Calculated densities of states near the Fermi level for crystals of space group P3m1

Take 14 crystals of space group P3m1. Their densities of states near the Fermi level were worked out with WC in GPAW 26.7.0, and that is what the table shows. All crystal structures had been relaxed with PBEsol before these calculations were run. We didn't calculate the mean atomic mass. You can read it off the chemical formula.

| crystal | DOS within 0.2 eV of the Fermi level (states/eV per atom) | mean atomic mass (u) |
|---|---|---|
| GaIn2Sb3 | 0.04 | 110.8 |
| GaBSb2 | 0.11 | 81.0 |
| Ba2NiPtS6 | 0.12 | 72.1 |
| In2PN | 0.13 | 68.7 |
| GaB2SbN2 | 0.16 | 40.2 |
| Al3AsN2 | 0.19 | 30.6 |
| In3SbPN | 0.19 | 85.2 |
| Ga3SbPN | 0.20 | 62.7 |
| Al3SbPN | 0.27 | 41.3 |
| NbW2CN2 | 0.31 | 83.4 |
| Si3Sn3C2 | 0.35 | 58.1 |
| Si3Pb3C2 | 0.38 | 91.2 |
| TiSnO | 0.47 | 60.9 |
| TiSnTe | 0.62 | 98.1 |

As far as this table goes, the mean atomic mass and the density of states near the Fermi level have no clear connection. Of all the crystals here, the density of states near the Fermi level is highest for TiSnTe (0.62 states/eV per atom) and lowest for GaIn2Sb3 (0.04 states/eV per atom). Averaged over the 3 crystals that contain tin, the density of states near the Fermi level is 0.48 states/eV per atom. For the remaining ones it is 0.19 states/eV per atom.